**A look at band gaps in crystals of space group Pm**

For 10 crystals of space group Pm, we calculated the band gaps. The calculations used SCAN and were carried out in VASP. The atomic positions and cells come from an earlier relaxation with PBE. The calculations did not produce the mean atomic mass. It follows from the formula of each crystal.

| crystal | band gap (eV) | mean atomic mass (u) |
|---|---|---|
| ZrHfTi2O8 | 3.261 | 41.12 |
| Ta3VO10 | 1.648 | 53.84 |
| ZrHfTi2S8 | 0.913 | 51.83 |
| ZrHfTi2Se8 | 0.603 | 83.10 |
| MgCdHg2Te3S | 0.151 | 119.09 |
| CoNiSiGe | 0.000 | 54.59 |
| NiPtIr2Si4 | 0.000 | 93.82 |
| TaNbW2 | 0.000 | 160.38 |
| Si3Sn2Pb3 | 0.000 | 117.91 |
| HfTi3Si4 | 0.000 | 54.30 |

The series ZrHfTi2O8 3.261 eV, ZrHfTi2S8 0.913 eV, ZrHfTi2Se8 0.603 eV swaps one element for the next one down its group. Each swap lowers the band gap. As a rule, the mean atomic mass is lower where the band gap is larger. MgCdHg2Te3S and CoNiSiGe break the pattern. The band gap of MgCdHg2Te3S, 0.151 eV, is larger than the 0.000 eV of CoNiSiGe. Even so, its mean atomic mass is higher: 119.09 u against 54.59 u. A similar case involves ZrHfTi2Se8 and HfTi3Si4. Here ZrHfTi2Se8 has the larger band gap of the two, 0.603 eV compared with 0.000 eV. But its mean atomic mass, 83.10 u, is higher than the 54.30 u found for HfTi3Si4. Split the table in two. The 3 crystals that contain zirconium average 1.592 eV in band gap, and the remaining ones average 0.257 eV.